## Crystals of space group R-3m: mean nearest-neighbour distance, Debye temperature, Fermi velocity and basal-plane Drude plasma energy

The table lists the mean nearest-neighbour distance, Debye temperature, Fermi velocity and basal-plane Drude plasma energy of 11 crystals of space group R-3m. All values were calculated with r2SCAN in the unnamed plane-wave code.

```
crystal  mean nearest-neighbour distance (Å)  elastic Debye temperature (K)  mean Fermi velocity (×10⁵ m/s)  basal-plane Drude plasma energy (eV)
AuPt                                   2.825                          204.2                           7.074                                   7.3
In2SbP                                 2.834                          232.3                           7.850                                   6.4
TiTaGe2                                2.590                          333.8                           4.251                                   4.4
TiTaSi2                                2.545                          358.4                           4.391                                   4.6
ZrMoSi2                                2.551                          391.1                           3.701                                   4.2
ZrNbSi2                                2.610                          416.4                           3.968                                   4.0
HfNbB2                                 2.335                          512.4                           6.874                                   6.3
Ti2AsC                                 2.290                          548.6                           3.573                                   5.0
ZrAlC2                                 2.241                          587.7                           4.520                                   5.8
ZrTaC2                                 2.267                          647.7                           7.696                                   6.1
Ti2CO                                  2.123                          816.7                           4.721                                   6.6
```

The Debye temperature of Ti2CO is the highest in this set, at 816.7 K. At the other end, AuPt has a Debye temperature of 204.2 K. In this table, the Debye temperature mostly falls as the mean nearest-neighbour distance rises. A few crystals may depart from this.

The trend does not hold for ZrNbSi2 and TiTaSi2. ZrNbSi2 has a larger mean nearest-neighbour distance than TiTaSi2 (2.610 Å and 2.545 Å). Its Debye temperature of 416.4 K is still higher than the 358.4 K of TiTaSi2. The 4 crystals that contain carbon have a mean Debye temperature of 650.2 K. For the others, the mean is 349.8 K.